Calculated band gap, energy above the bulk, effective hole mass and electron affinity for sheets that contain phosphorus

The table below lists band gap, energy above the bulk, effective hole mass and electron affinity for 6 sheets that contain phosphorus, all calculated with rev-vdW-DF2 in Quantum ESPRESSO.

```
crystal            form  band gap (eV)  energy above the bulk (J/m²)  hole mass (mₑ)  electron affinity (eV)
CdPTe3         2 layers           0.58                         0.295            0.35                     4.7
CdPSe3         2 layers           1.15                         0.284            0.57                     4.7
Ge2PBr     single layer           1.21                         0.277            0.54                     4.5
AgBiP2Se6      2 layers           1.27                         0.292            1.18                     4.4
SnPS3      single layer           1.70                         0.249            0.47                     4.3
GeP        single layer           1.60                         0.404            0.51                     4.2
```

AgBiP2Se6 has the largest effective hole mass here (1.18 mₑ), and CdPTe3 the smallest (0.35 mₑ). Effective hole mass and energy above the bulk show no clear relation here.